# Calculated maximum shift of a host atom, defect formation energy and maximum gap near the Fermi level of point defects in crystals that contain indium

The table lists the maximum shift of a host atom, defect formation energy and maximum gap near the Fermi level of 8 point defects in crystals that contain indium. All values were calculated with r2SCAN in the unnamed plane-wave code.

```
crystal     crystal structure                                                                       defect  max. shift of a host atom (Å)  defect formation energy (eV)  max. gap near the Fermi level (eV)
ZnAlInO4                  R3m                                          In-on-Al antisite, cell of 49 atoms                           0.23                          3.92                                 2.3
NaInW2O8                   P2                                    O vacancy (site 4 of 4), cell of 23 atoms                           0.41                          5.45                                 2.2
Sc4In3N7                 C2/m                            Sc-on-In antisite (site 2 of 2), cell of 28 atoms                           0.07                         -4.57                                 1.6
AlGaIn2N4                  Pm                                          Al-on-Ga antisite, cell of 32 atoms                           0.05                         -1.95                                 1.4
Al2GaInN4                Pmm2                                            Ga interstitial, cell of 33 atoms                           0.89                          7.51                                 1.3
Ga3In4AsP6                 Cm                                   In vacancy (site 2 of 4), cell of 27 atoms                           0.19                          4.63                                 1.1
InGaZnO4                  R3m  In interstitial, +0.8% biaxial strain in the (0001) plane, cell of 29 atoms                           2.63                          5.41                                 0.9
GaInAs2                  Amm2                            Ga-on-In antisite (site 3 of 3), cell of 32 atoms                           0.15                         -0.09                                 0.3
```

The maximum shift of a host atom gives no useful guide to the maximum gap near the Fermi level for these crystals. Group 1: the 5 crystals that contain gallium, mean maximum gap near the Fermi level 1.0 eV. Group 2: all others, mean maximum gap near the Fermi level 2.0 eV. Of all entries, the In-on-Al antisite in ZnAlInO4 shows the largest maximum gap near the Fermi level, 2.3 eV. At the other end is the Ga-on-In antisite in GaInAs2, with 0.3 eV.

The defects carry no charge. Atoms added or removed are exchanged with the pure elements.